For 14 crystals that contain iron, the degrees of spin polarisation near the Fermi level were calculated with MS2, using VASP 6.6.1, and are collected in the table below. Before these calculations, the structures had been relaxed with PBE. Note on the mass column: these values follow from the formulas and are not calculated results. Calculations of this kind do not show whether all of these crystals can be made, and some of them exist only on paper.

\begin{tabular}{lrrr}
\hline
crystal & structure & mean atomic mass (u) & degree of spin polarisation (\%) \\
\hline
FeCoNi3Pt3 & P-4m2 & 109.5 & 40.4 \\
CrFeNi3Pt3 & P-4m2 & 108.6 & 29.4 \\
FePd2 & P-3m1 & 89.6 & 62.0 \\
Mn3FeSb4 & P2/m & 88.5 & 15.0 \\
FeNi3Pt & I4mm & 85.4 & 53.5 \\
FeCu2SnSe4 & I-42m & 77.2 & 19.7 \\
K2FeCuBr6 & P4/mmm & 67.7 & 27.5 \\
Y4MgScFe2 & R-3m & 67.1 & 29.4 \\
BiFeO3 & R3c & 62.6 & 100.0 \\
FeNi3 & Cu3Au type & 58.0 & 56.3 \\
FeNi & CsCl type & 57.3 & 70.0 \\
MnFe2 & Cmmm & 55.5 & 32.1 \\
Fe2RuBiO6 & R3 & 51.8 & 11.6 \\
FeCoNi2B2 & Fmm2 & 42.3 & 40.0 \\
\hline
\end{tabular}

The highest degree of spin polarisation near the Fermi level belongs to BiFeO3, at 100.0 %. The lowest degree of spin polarisation near the Fermi level belongs to Fe2RuBiO6, at 11.6 %. No clear connection between the degree of spin polarisation near the Fermi level and the mean atomic mass can be read from this table. FeCoNi3Pt3 and FeCoNi2B2 have nearly the same degree of spin polarisation near the Fermi level (40.4 % and 40.0 %), but clearly different values of mean atomic mass: 109.5 u and 42.3 u.